Poisson's ratio, elastic constant C33 and volume per atom of crystals that contain scandium

The table below holds the Poisson's ratio, elastic constant C33 and volume per atom for 11 crystals that contain scandium. All values are computed with PET-OMat-S in UPET 0.3.1.

| crystal | structure | Poisson's ratio | C33 (GPa) | volume per atom (Å³) |
|---|---|---|---|---|
| ScAl2BiO6 | R3 | 0.263 | 242 | 10.70 |
| Sc2HfN3 | P-3m1 | 0.199 | 423 | 11.56 |
| LaScAl2O6 | P-3m1 | 0.318 | 265 | 12.11 |
| ScAlGa2N4 | P-4m2 | 0.294 | 237 | 12.17 |
| ScGa3C3 | P6_3/mmc | 0.192 | 227 | 12.30 |
| Sc3N2 | R-3m | 0.360 | 225 | 14.38 |
| LaScBi2O6 | R3 | 0.365 | 106 | 15.92 |
| ScTl3C3 | P6_3/mmc | 0.307 | 99 | 17.43 |
| NaLi6Sc | R-3m | 0.377 | 26 | 22.15 |
| Y4ScAs5 | I4/m | 0.234 | 172 | 24.00 |
| ScAlBi2 | R3m | 0.414 | 67 | 36.04 |

The Poisson's ratio is highest for ScAlBi2, at 0.414, and lowest for ScGa3C3, at 0.192. As a rule, the Poisson's ratio is lower where the elastic constant C33 is higher, though not in every case. Against this tendency, the Poisson's ratio of LaScAl2O6 (0.318) is higher than that of Y4ScAs5 (0.234), although LaScAl2O6 has a higher elastic constant C33 (265 GPa against 172 GPa). The tendency likewise fails for ScAl2BiO6 against ScGa3C3. The elastic constant C33 is higher for ScAl2BiO6 (242 GPa) than for ScGa3C3 (227 GPa), while the Poisson's ratio is higher for ScAl2BiO6 (0.263) than for ScGa3C3 (0.192). For ScGa3C3 I get an elastic constant C33 of 227 GPa and for Sc3N2 one of 225 GPa, nearly the same. The Poisson's ratio, however, is 0.192 for ScGa3C3 and 0.360 for Sc3N2.